## A look at elastic constant C44, Poisson's ratio and minimum optical phonon frequency in crystals that contain selenium

None of the numbers below were measured. The elastic constant C44, Poisson's ratio and minimum optical phonon frequency of these 13 crystals that contain selenium were calculated with PBE+D3(BJ) in the unnamed code.

| crystal | structure | C44 (GPa) | Poisson's ratio | min. optical phonon at Γ (cm⁻¹) |
|---|---|---|---|---|
| W2Te3Se | P3m1 | 29 | 0.1722 | 27.9 |
| Mo2Te3Se | P3m1 | 28 | 0.1868 | 30.9 |
| Mo4Te3Se3S2 | P3m1 | 23 | 0.2013 | 19.9 |
| Re2Se3S | P-3m1 | 22 | 0.1984 | 16.9 |
| HfSe2 | CdI2 type | 14 | 0.2023 | 97.9 |
| Nb2Mo2TeSe7 | P3m1 | 13 | 0.2606 | 16.4 |
| Ge3Se2S4 | P-3m1 | 11 | 0.2597 | 23.2 |
| Ga4TeSe2S | P3m1 | 10 | 0.2365 | 20.2 |
| GaIn3Se3S | P3m1 | 10 | 0.2636 | 19.5 |
| GaInTeSe | P-6m2 | 9 | 0.2583 | 17.6 |
| GaTlTeSe | P-6m2 | 8 | 0.2801 | 15.8 |
| Ti4Te3Se3S2 | P3m1 | 7 | 0.3728 | 12.3 |
| Nb2SeS3 | P3m1 | 4 | 0.3297 | 11.3 |

The minimum optical phonon frequency generally moves against the Poisson's ratio. Crystals with a higher Poisson's ratio mostly show a lower minimum optical phonon frequency, even if not all of them do. The trend does not hold for Ge3Se2S4 and Re2Se3S. With 0.2597 against 0.1984, Ge3Se2S4 is the one whose Poisson's ratio is higher, but its minimum optical phonon frequency is higher (23.2 cm⁻¹ against 16.9 cm⁻¹). Whether all of these crystals can be made remains an open question that calculations of this kind do not answer, and some exist only on paper.